### The Debye temperature, longitudinal speed of sound and elastic constant C13 of crystals of space group I4/mmm

In the following table I have gathered the Debye temperature, longitudinal speed of sound and elastic constant C13 of 10 crystals of space group I4/mmm, which were obtained from MACE-MPA-0+D3(BJ) calculations carried out in MACE.

| crystal | elastic Debye temperature (K) | longitudinal speed of sound (km/s) | C13 (GPa) |
|---|---|---|---|
| C | 1861.9 | 16.351 | 89.1 |
| Sr2SiO4 | 585.0 | 6.963 | 91.7 |
| BaLi2Ta2O7 | 442.4 | 5.354 | 72.9 |
| Mg3Zn2Se5 | 364.2 | 5.104 | 40.5 |
| Sr2Ca2As2O | 326.5 | 5.048 | 30.7 |
| Ge | 253.2 | 4.347 | 35.5 |
| Na4BrCl3 | 287.4 | 4.178 | 8.7 |
| Sr4Sb2O | 259.6 | 4.132 | 22.5 |
| LiAuO | 258.5 | 3.610 | 43.7 |
| Li2PtH4 | 275.1 | 3.315 | 16.6 |

The two ends of the range of elastic constant C13 are Sr2SiO4, with the highest elastic constant C13 of 91.7 GPa, and Na4BrCl3, with the lowest elastic constant C13 of 8.7 GPa. The elastic constant C13 and the longitudinal speed of sound appear to be linked, since a higher elastic constant C13 generally comes with a higher longitudinal speed of sound in this set. An example that breaks the trend is LiAuO, whose elastic constant C13 of 43.7 GPa is higher than the 30.7 GPa of Sr2Ca2As2O, but whose longitudinal speed of sound of 3.610 km/s is lower than the 5.048 km/s of Sr2Ca2As2O.